**Formation energy, maximum atomic spin moment and mean nearest-neighbour distance across crystals that contain ruthenium**

Table of formation energy, maximum atomic spin moment and mean nearest-neighbour distance for 17 crystals that contain ruthenium. The calculations were done in VASP with PBE.

```
crystal       structure  formation energy (eV/atom)  max. spin moment of an atom (μB)  mean nearest-neighbour distance (Å)
CoNiRu2          P4/mmm                        0.30                               1.6                                2.531
Ru2ReSi         Heusler                        0.15                               0.5                                2.624
AlCoAgRu          F-43m                        0.14                               1.4                                2.637
CoNiRu             I4mm                        0.14                               1.2                                2.516
Co3Ru            Cmc2_1                        0.11                               1.4                                2.491
Zn2FeRu3Ge2        I4mm                       −0.05                               2.1                                2.565
AlCdCoRu           P4mm                       −0.06                               0.9                                2.579
VNi2RuSi8        P4/mmm                       −0.24                               1.2                                2.376
Al4CoNi2Ru         R-3m                       −0.64                               0.8                                2.495
Al5CoNi2PtRu       Amm2                       −0.72                               0.8                                2.519
Al2FeRuO6          C2/m                       −1.10                               2.9                                1.872
NaLaRu2O6          Amm2                       −1.69                               0.5                                2.086
CaZrRu2O6           R32                       −1.88                               0.7                                2.049
BaLaRu2O6         Fm-3m                       −1.89                               1.1                                2.172
BaZrRuPbO6         P4mm                       −2.10                               1.5                                2.174
Sr2TiRuO6        P4/mbm                       −2.50                               1.2                                2.102
La2AlRuO6           R-3                       −2.70                               0.7                                2.031
```

Roughly speaking, mean nearest-neighbour distance follows formation energy: a higher formation energy mostly goes with a larger mean nearest-neighbour distance. Al2FeRuO6 and BaZrRuPbO6 don't fit this. The formation energy of Al2FeRuO6 is higher (−1.10 eV/atom vs. −2.10 eV/atom), but its mean nearest-neighbour distance of 1.872 Å is smaller than the 2.174 Å of BaZrRuPbO6. CoNiRu and AlCdCoRu are another exception: CoNiRu has the higher formation energy (0.14 eV/atom against −0.06 eV/atom), yet its mean nearest-neighbour distance is smaller than that of AlCdCoRu (2.516 Å against 2.579 Å).